# Calculated layer spacing and mean nearest-neighbour distance of sheets that contain platinum

Listed below are 11 sheets that contain platinum together with their layer spacing and mean nearest-neighbour distance, as calculated in the unnamed plane-wave code at the PBE+D3(BJ) level.

\begin{tabular}{lrrr}
\hline
crystal & form & layer spacing (Å) & mean nearest-neighbour distance (Å) \\
\hline
HfPt2Se6 & 2 layers & 5.60 & 2.5407 \\
Pt2TeSe3 & 2 layers & 9.80 & 2.5659 \\
PtSnSe4 & 2 layers & 5.50 & 2.5600 \\
PtSeS & 4 layers & 4.77 & 2.4493 \\
HfPtTe2Se2 & 2 layers & 6.27 & 2.6248 \\
PtS2 & 4 layers & 4.71 & 2.3926 \\
Pt3Se4S2 & 2 layers & 4.96 & 2.4501 \\
PtSe2 & 5 layers & 4.87 & 2.5227 \\
CdPtSb3 & 3 layers & 8.19 & 2.8375 \\
HfPt2S6 & 2 layers & 5.41 & 2.4135 \\
PtTeSe & 2 layers & 5.00 & 2.6013 \\
\hline
\end{tabular}

As a general trend, a crystal with a larger mean nearest-neighbour distance tends to have a larger layer spacing too. One case running against this is PtSe2, whose mean nearest-neighbour distance (2.5227 Å) exceeds that of HfPt2S6 (2.4135 Å) while its layer spacing (4.87 Å) is smaller than that of HfPt2S6 (5.41 Å).

The largest mean nearest-neighbour distance in the table belongs to CdPtSb3, at 2.8375 Å, and the smallest to PtS2, at 2.3926 Å. With mean nearest-neighbour distances of 2.5659 Å and 2.5600 Å, Pt2TeSe3 and PtSnSe4 are close in this respect, yet the layer spacing is 9.80 Å for the one and 5.50 Å for the other.